Calculated with PBEsol in Quantum ESPRESSO 7.5, the defect formation energy and maximum gap near the Fermi level of 11 nitrogen vacancies are collected in the table below.

```
crystal     crystal structure                                                     defect  defect formation energy (eV)  max. gap near the Fermi level (eV)
GaAlN2                     Cm                  N vacancy (site 2 of 6), cell of 23 atoms                          3.73                                 2.0
AlGaInN3                 Imm2        N vacancy (next to 2 Ga and 2 In), cell of 29 atoms                          2.38                                 1.9
Al2Ga3InN6               P3m1                  N vacancy (site 1 of 6), cell of 35 atoms                          1.18                                 1.8
Al4InN5                   R3m                  N vacancy (site 1 of 5), cell of 39 atoms                          1.50                                 1.8
AlGa5PN5                   R3                  N vacancy (site 1 of 3), cell of 23 atoms                          3.03                                 1.6
Li12WMoN8               P-4m2        N vacancy (next to 6 Li and 1 Mo), cell of 43 atoms                          3.72                                 1.4
Ga3InN4                  P3m1                  N vacancy (site 2 of 4), cell of 31 atoms                          3.42                                 1.1
HfGe5N8                   I-4                 N vacancy (next to 3 Ge), cell of 27 atoms                          2.45                                 0.7
Sc3AlIn3N7                 Cm  N vacancy (next to 2 Al, 3 In and 1 Sc), cell of 27 atoms                          2.49                                 0.7
GaIn3N4                  P3m1                  N vacancy (site 3 of 4), cell of 31 atoms                          2.22                                 0.7
YSc2InN4                 P2/m   N vacancy (next to 2 In, 3 Sc and 1 Y), cell of 31 atoms                          2.42                                 0.3
```

At the top of the maximum gap near the Fermi level range sits the N vacancy in GaAlN2 with 2.0 eV. At the bottom is the N vacancy in YSc2InN4 with 0.3 eV. In this set, knowing the defect formation energy of a crystal says little about its maximum gap near the Fermi level. The 6 crystals that contain aluminium have a mean maximum gap near the Fermi level of 1.6 eV. The others average 0.8 eV. Each defect is neutral, and its energy is given for atoms exchanged with the pure elements.